Listed here are 9 sulfur-doped crystals together with their change in volume per atom, gap between filled and empty levels and distance to the site's neighbours. The values were computed with r2SCAN in the unnamed plane-wave code.

| crystal | crystal structure | defect | change in volume (%) | gap between filled and empty levels (eV) | mean distance to neighbours (Å) |
|---|---|---|---|---|---|
| Sr2NbAlO6 | Fm-3m | S-doped, cell of 40 atoms | 3.855 | 2.931 | 2.2435 |
| LaCuO2 | R-3m | S-doped, cell of 32 atoms | 3.067 | 2.574 | 1.9971 |
| Ni3TeO6 | R3 | S-doped, cell of 40 atoms | −2.673 | 1.407 | 1.7205 |
| BiSeO | I4/mmm | S-doped, cell of 30 atoms | −0.815 | 0.674 | 2.2259 |
| PbSe | rock salt | S-doped, cell of 32 atoms | −0.589 | 0.631 | 3.0379 |
| PbSe2 | I4/mcm | S-doped, cell of 24 atoms | −0.790 | 0.051 | 2.2443 |
| InN | rock salt | S-doped, cell of 32 atoms | 4.534 | 0.000 | 2.5263 |
| Ba3SnO | Pm-3m | S-doped, cell of 40 atoms | 3.737 | 0.000 | 2.9614 |
| Mg3N2 | P6_3/mmc | S-doped, cell of 70 atoms | 3.004 | 0.000 | 2.3372 |

A larger distance to the site's neighbours mostly goes together with a smaller gap between filled and empty levels in this table. S-doped PbSe and S-doped Mg3N2 do not follow the tendency. The distance to the site's neighbours is 3.0379 Å for S-doped PbSe and 2.3372 Å for S-doped Mg3N2, so larger for S-doped PbSe, while the gap between filled and empty levels of S-doped PbSe (0.631 eV) is larger than that of S-doped Mg3N2 (0.000 eV).